**Crystals of space group P4mm: calculated elastic constant C11, density and maximum zone-centre phonon frequency without LO shift**

For 9 crystals of space group P4mm, the elastic constant C11, density and maximum zone-centre phonon frequency without LO shift were calculated in UPET at the PET-OMat-S level and are listed below.

| crystal | C11 (GPa) | density (g/cm³) | max. phonon at Γ, no LO shift (cm⁻¹) |
|---|---|---|---|
| Hf2TaWN2 | 361 | 14.6 | 491.71 |
| Ni2Ir2SiGe | 259 | 12.8 | 434.96 |
| Ni2Pt2SiGe | 237 | 12.6 | 427.40 |
| TiAlCoPt | 176 | 9.7 | 347.95 |
| Ba2Pd4Si3P | 136 | 6.7 | 343.33 |
| CaGa2Si2 | 52 | 3.2 | 312.07 |
| Mn2Fe2Ni5Pt | 262 | 9.8 | 264.41 |
| Mn3Co3Pt2 | 206 | 11.5 | 252.33 |
| TaNbRu2 | 323 | 12.2 | 204.72 |

By and large, density increases along with elastic constant C11 across these crystals. Against the tendency, Mn2Fe2Ni5Pt shows a higher elastic constant C11 than Ni2Pt2SiGe (262 GPa vs. 237 GPa), while its density is lower (9.8 g/cm³ vs. 12.6 g/cm³).